Maximum zone-centre phonon frequency without LO shift and density across a set of crystals that contain phosphorus

For this report, 14 crystals that contain phosphorus were studied. Their maximum zone-centre phonon frequency without LO shift and density, as calculated with r2SCAN+D3(BJ) in VASP, are shown in the table.

```json
[
  {"crystal": "BP", "structure": "wurtzite", "max. phonon at Γ, no LO shift (cm⁻¹)": 827, "density (g/cm³)": 3.02},
  {"crystal": "Al4As3P", "structure": "P-43m", "max. phonon at Γ, no LO shift (cm⁻¹)": 408, "density (g/cm³)": 3.44},
  {"crystal": "GePBr", "structure": "P6_3mc", "max. phonon at Γ, no LO shift (cm⁻¹)": 361, "density (g/cm³)": 4.38},
  {"crystal": "AlPS4", "structure": "I222", "max. phonon at Γ, no LO shift (cm⁻¹)": 592, "density (g/cm³)": 2.13},
  {"crystal": "P2O3", "structure": "Fd-3m", "max. phonon at Γ, no LO shift (cm⁻¹)": 903, "density (g/cm³)": 2.22},
  {"crystal": "PI3", "structure": "P6_3", "max. phonon at Γ, no LO shift (cm⁻¹)": 304, "density (g/cm³)": 4.24},
  {"crystal": "Al4AsP3", "structure": "R3m", "max. phonon at Γ, no LO shift (cm⁻¹)": 473, "density (g/cm³)": 2.75},
  {"crystal": "In3As2P", "structure": "Imm2", "max. phonon at Γ, no LO shift (cm⁻¹)": 316, "density (g/cm³)": 5.35},
  {"crystal": "In3SbAsP", "structure": "Imm2", "max. phonon at Γ, no LO shift (cm⁻¹)": 294, "density (g/cm³)": 5.42},
  {"crystal": "SbP5", "structure": "Cm", "max. phonon at Γ, no LO shift (cm⁻¹)": 459, "density (g/cm³)": 3.57},
  {"crystal": "AsP5", "structure": "Cm", "max. phonon at Γ, no LO shift (cm⁻¹)": 482, "density (g/cm³)": 3.12},
  {"crystal": "In3Sb2P", "structure": "Imm2", "max. phonon at Γ, no LO shift (cm⁻¹)": 309, "density (g/cm³)": 5.48},
  {"crystal": "Al4PN3", "structure": "P-43m", "max. phonon at Γ, no LO shift (cm⁻¹)": 592, "density (g/cm³)": 3.02},
  {"crystal": "Mg3P2", "structure": "P-3m1", "max. phonon at Γ, no LO shift (cm⁻¹)": 356, "density (g/cm³)": 2.36}
]
```

Of the crystals in the table, P2O3 has the highest maximum zone-centre phonon frequency without LO shift, at 903 cm⁻¹, and In3SbAsP has the lowest maximum zone-centre phonon frequency without LO shift, at 294 cm⁻¹. Crystals with a higher density mostly have a lower maximum zone-centre phonon frequency without LO shift, although this is a tendency and not a strict rule. An exception is AsP5: its density is higher than that of Mg3P2 (3.12 g/cm³ against 2.36 g/cm³), yet its maximum zone-centre phonon frequency without LO shift is higher (482 cm⁻¹ against 356 cm⁻¹). For the crystals that contain indium, 3 in total, the mean maximum zone-centre phonon frequency without LO shift is 306 cm⁻¹. For the rest it is 523 cm⁻¹.